The table lists maximum shift of a host atom, defect formation energy and outward shift of the neighbours for 10 point defects in crystals that contain gallium, calculated with PBEsol in the unnamed plane-wave code.

```
crystal       crystal structure                                                     defect  max. shift of a host atom (Å)  defect formation energy (eV)  mean outward shift of neighbours (Å)
AlGa2SbAs2                 Imm2                               Sb vacancy, cell of 29 atoms                            0.6                          2.19                                −0.507
Ga2FeTe4                  P-42m                               Te vacancy, cell of 27 atoms                            0.7                          2.27                                −0.336
AlGaCu2Se4                  I-4                 Cu vacancy (site 2 of 2), cell of 39 atoms                            0.1                          0.38                                −0.122
GaCuHg2Se4                I-42m                        Cu-on-Ga antisite, cell of 32 atoms                            0.1                          1.43                                −0.066
GaMo4Se4S4                   Cm  Mo vacancy (next to 3 Mo, 3 S and 3 Se), cell of 25 atoms                            0.3                          2.61                                −0.051
LaGa3Pd2                 P6/mmm                               La vacancy, cell of 35 atoms                            0.1                          4.40                                −0.035
ZnGaAgSe3                    Cm                        Zn-on-Ga antisite, cell of 36 atoms                            0.1                          0.30                                 0.006
AlGaS3                      R3c                               Ga vacancy, cell of 39 atoms                            0.2                          4.75                                 0.020
Al5Ga2Sb2As5                R3m          Sb-on-Al antisite (site 3 of 5), cell of 42 atoms                            0.3                          2.32                                 0.272
Ga2InB2Sb5                  R3m           Sb-on-B antisite (site 2 of 2), cell of 30 atoms                            0.5                         −0.58                                 0.318
```

Sorting by defect formation energy leaves the maximum shift of a host atom without a clear pattern.

Each defect is neutral, and its energy refers to exchange of atoms with the pure elements.